Outward shift of the neighbours and gap between filled and empty levels of sulfur vacancies

This page collects calculated outward shift of the neighbours and gap between filled and empty levels for 11 sulfur vacancies. The calculations were carried out in the unnamed code at the PBE+D3(BJ) level.

```
crystal	crystal structure	defect	mean outward shift of neighbours (Å)	gap between filled and empty levels (eV)
MoS2	P6_3/mmc	S vacancy, +0.75% biaxial strain in the (0001) plane, cell of 23 atoms	0.0	0.2
WMoTe2S2	P-6m2	S vacancy, cell of 23 atoms	0.0	0.0
Ga3InSe2S2	P3m1	S vacancy (next to 3 Ga), cell of 31 atoms	-0.1	0.4
Ga3InS4	P3m1	S vacancy (site 4 of 4), cell of 31 atoms	-0.2	0.8
Pt2SnS6	P-3m1	S vacancy (site 3 of 3), cell of 35 atoms	0.0	0.2
W2SeS3	P3m1	S vacancy (site 1 of 3), cell of 23 atoms	0.0	0.6
W3MoSeS7	P3m1	S vacancy (site 4 of 7), cell of 47 atoms	0.0	0.4
Mo4TeSe4S3	Pm	S vacancy (site 3 of 3), cell of 23 atoms	0.0	0.1
HfSnSe2S2	P3m1	S vacancy (next to 3 Sn), cell of 23 atoms	0.0	0.4
Ga8Se5S3	P3m1	S vacancy (site 1 of 3), cell of 47 atoms	-0.3	0.5
AsPS3	P2_1/c	S vacancy (site 3 of 3), cell of 39 atoms	-0.3	1.4
```

For the S vacancy in AsPS3, a gap between filled and empty levels of 1.4 eV is calculated, which is the largest in the table. The smallest gap between filled and empty levels is that of the S vacancy in WMoTe2S2, 0.0 eV. Crystals with a larger outward shift of the neighbours tend to have a smaller gap between filled and empty levels. This does not hold for every pair. The S vacancy in W2SeS3 has a larger outward shift of the neighbours than the S vacancy in Ga3InSe2S2 (0.0 Å against −0.1 Å), but a larger gap between filled and empty levels (0.6 eV against 0.4 eV). Averaged over the 4 crystals that contain molybdenum, the gap between filled and empty levels is 0.2 eV. For the remaining crystals, the average is 0.6 eV.